## Crystals of space group Fdd2 and their calculated volume per atom and band gap

For 10 crystals of space group Fdd2, the volume per atom and band gap were obtained from PBEsol calculations in VASP and are collected in the following table. Unlike the other columns, the mean atomic mass is determined by the composition alone and was not calculated.

| crystal | volume per atom (Å³) | band gap (eV) | mean atomic mass (u) |
|---|---|---|---|
| TaSiGe | 15.144 | 0.000 | 94 |
| Nb4AsP3 | 15.933 | 0.000 | 67 |
| Mn3O4 | 10.760 | 0.675 | 33 |
| Sr3As4 | 27.774 | 0.517 | 80 |
| LiFePO4 | 10.218 | 0.000 | 23 |
| TiAlSi | 15.027 | 0.000 | 34 |
| TiAl4W | 18.337 | 0.000 | 57 |
| Sb2O3 | 20.950 | 2.850 | 58 |
| As2O3 | 17.747 | 3.495 | 40 |
| Au2GeS3 | 21.450 | 0.605 | 94 |

Of all entries, Sr3As4 shows the largest volume per atom (27.774 Å³) and LiFePO4 the smallest (10.218 Å³). A higher mean atomic mass is generally accompanied by a larger volume per atom, although the trend is not strict. This tendency does not hold for TaSiGe and Sb2O3. Although TaSiGe has the higher mean atomic mass of the two (94 u against 58 u), its volume per atom, 15.144 Å³, is smaller than that of Sb2O3, 20.950 Å³.